Mean nearest-neighbour distance, formation energy and density for a set of crystals of space group I-4m2 that contain sulfur

For 6 crystals of space group I-4m2 that contain sulfur, the mean nearest-neighbour distance, formation energy and density were calculated with PET-OMAD-S using UPET. The results are collected in the following table. The mean atomic mass listed in the table is not a calculated result. It follows directly from the chemical formula.

```
crystal,mean nearest-neighbour distance (Å),mean atomic mass (u),formation energy (eV/atom),density (g/cm³)
Hg5SeS4,2.56,121,-0.1887,7.731
GeBi2S4,2.71,88,-0.2721,6.162
Cd5SeS4,2.54,77,-0.6168,5.032
ZnCd2SeS2,2.45,72,-0.6502,5.039
Zn5SeS4,2.33,53,-0.7931,4.475
MgZn2S3,2.35,42,-1.0162,3.428
```

- On the whole, the formation energy is higher where the mean nearest-neighbour distance is larger, though the tendency is not strict.
- GeBi2S4 and Hg5SeS4 run against this tendency. GeBi2S4 has the larger mean nearest-neighbour distance of the two (2.71 Å against 2.56 Å), yet its formation energy is lower (-0.2721 eV/atom against -0.1887 eV/atom).
- In the series Zn5SeS4 2.33 Å, Cd5SeS4 2.54 Å, Hg5SeS4 2.56 Å, only one element changes, moving down its group, and the mean nearest-neighbour distance rises at each step.
- GeBi2S4 shows the largest mean nearest-neighbour distance, 2.71 Å, whereas Zn5SeS4 shows the smallest, 2.33 Å.